This table reports calculated volume per atom, maximum zone-centre phonon frequency without LO shift and Young's modulus for 8 crystals that contain silicon. The calculations used rigid-ion Morse in LAMMPS.

| crystal | structure | volume per atom (Å³) | max. phonon at Γ, no LO shift (cm⁻¹) | Young's modulus (GPa) |
|---|---|---|---|---|
| Zn4SiGeO8 | P3m1 | 10.717 | 896.4 | 99.64 |
| SiSn3O8 | Immm | 11.055 | 931.7 | 294.00 |
| Si2GeSnO8 | P2/m | 9.450 | 969.4 | 326.69 |
| TiSiO4 | Pmmm | 9.391 | 970.5 | 331.35 |
| Si3Sn2O10 | Imm2 | 27.575 | 988.8 | 45.10 |
| Si3GeO8 | Cmmm | 8.613 | 1022.1 | 383.70 |
| Si3GeO8 | Immm | 8.620 | 1035.4 | 380.20 |
| TiSiO4 | P-3m1 | 19.995 | 1112.8 | 95.52 |

Si3GeO8 (Cmmm) has the highest Young's modulus in the table (383.70 GPa), and Si3Sn2O10 the lowest Young's modulus (45.10 GPa). In most cases, the volume per atom is smaller where the Young's modulus is higher. SiSn3O8 and Zn4SiGeO8 depart from this tendency. SiSn3O8 has the higher Young's modulus (294.00 GPa against 99.64 GPa), yet its volume per atom (11.055 Å³) is larger than that of Zn4SiGeO8 (10.717 Å³).